## Films with (111) faces: mean nearest-neighbour distance and surface energy

The mean nearest-neighbour distance and surface energy shown below were not measured but calculated, with PET-OMAD-S in UPET, for 16 films with (111) faces.

```
crystal     crystal structure    film  mean nearest-neighbour distance (Å)  surface energy (J/m²)
Cu2O(111)               Pn-3m   5.0 Å                               1.8222                   0.86
LaB6(111)               Pm-3m   7.2 Å                               1.8299                   1.55
Mg2C(111)        antifluorite   9.4 Å                               2.3470                   0.93
Ir2P(111)        antifluorite  16.1 Å                               2.3788                   2.29
Al2Pd(111)       antifluorite  17.2 Å                               2.5202                   1.15
Cu3Pt(111)         Cu3Au type   8.6 Å                               2.5556                   1.63
LiZn(111)               Fd-3m   3.5 Å                               2.5705                   0.61
Cu3Au(111)         Cu3Au type   6.4 Å                               2.5740                   1.39
NiAg3(111)         Cu3Au type   4.5 Å                               2.6101                   1.16
Rh(111)                   fcc   6.5 Å                               2.6150                   2.13
PdTe2(111)               Pa-3  11.4 Å                               2.6679                   0.56
Nb(111)                   bcc   6.7 Å                               2.6840                   2.47
In2Pt(111)       antifluorite  14.7 Å                               2.7448                   0.83
Al(111)                   fcc   7.0 Å                               2.8314                   0.95
AgAu3(111)         Cu3Au type   7.0 Å                               2.8704                   0.99
Mg3Sn(111)         Cu3Au type   7.7 Å                               3.1065                   0.57
```

Of all the crystals listed, Nb(111) has the highest surface energy (2.47 J/m²) and PdTe2(111) the lowest (0.56 J/m²). For these crystals, the mean nearest-neighbour distance varies without any clear link to the surface energy.